Here the calculated estimated Vickers hardness and elastic constant C44 are shown for 10 crystals of three elements. The values come from PET-OMAD-S+D3(BJ) calculations carried out in UPET 0.3.1.

```
crystal          estimated Vickers hardness (GPa)  C44 (GPa)
In2AsP (P3m1)                                4.07         23
AlIn2P3 (P3m1)                               4.96         28
Si5GeC4 (I-4)                               15.52        146
Ga2AsP (P3m1)                                6.16         33
Al2SbAs (P3m1)                               4.42         25
Ga5In2P7 (R3m)                               5.78         33
Si5SnC6 (P31m)                              23.97        132
Si3Ge3N8 (R-3m)                             31.51        188
Si4GeC5 (R3m)                               25.63        143
Al2AsP (P3m1)                                5.69         31
```

As a general tendency, the estimated Vickers hardness and the elastic constant C44 rise together: crystals whose estimated Vickers hardness is higher usually have a higher elastic constant C44. Si5GeC4 and Si5SnC6 are one counterexample. The estimated Vickers hardness of Si5SnC6 (23.97 GPa) is higher than that of Si5GeC4 (15.52 GPa), but the elastic constant C44 of Si5SnC6 (132 GPa) is lower than that of Si5GeC4 (146 GPa). The estimated Vickers hardness ranges from 4.07 GPa for In2AsP to 31.51 GPa for Si3Ge3N8. The 4 crystals that contain silicon have a mean estimated Vickers hardness of 24.16 GPa, against 5.18 GPa for the rest.